This table gives calculated band gap and layer spacing of 10 sheets that contain chlorine. The calculations were done with r2SCAN+D3(BJ) in GPAW 26.7.0.

| crystal | form | band gap (eV) | layer spacing (Å) |
|---|---|---|---|
| BiClO | 2 layers | 3.1 | 7.49 |
| GaTeCl | 2 layers | 2.7 | 7.26 |
| CdCl2 | turned 180°, Cl over Cl | 4.5 | 6.53 |
| SbAsI3Cl3 | 2 layers | 2.8 | 6.50 |
| BiTeCl | 3 layers | 0.4 | 6.35 |
| YCl3 | 2 layers | 5.4 | 6.00 |
| MgCl2 | 2 layers | 6.9 | 5.86 |
| TiCl3 | 2 layers | 0.6 | 5.85 |
| CaMg2Cl6 | 2 layers | 6.0 | 5.85 |
| CuCl2 | 2 layers | 0.8 | 5.78 |

The layer spacing ranges from 5.78 Å for CuCl2 to 7.49 Å for BiClO. Across these crystals, the band gap varies without a clear dependence on the layer spacing. The layer spacing hardly separates MgCl2 (5.86 Å) from TiCl3 (5.85 Å), while the band gap does, with 6.9 eV against 0.6 eV.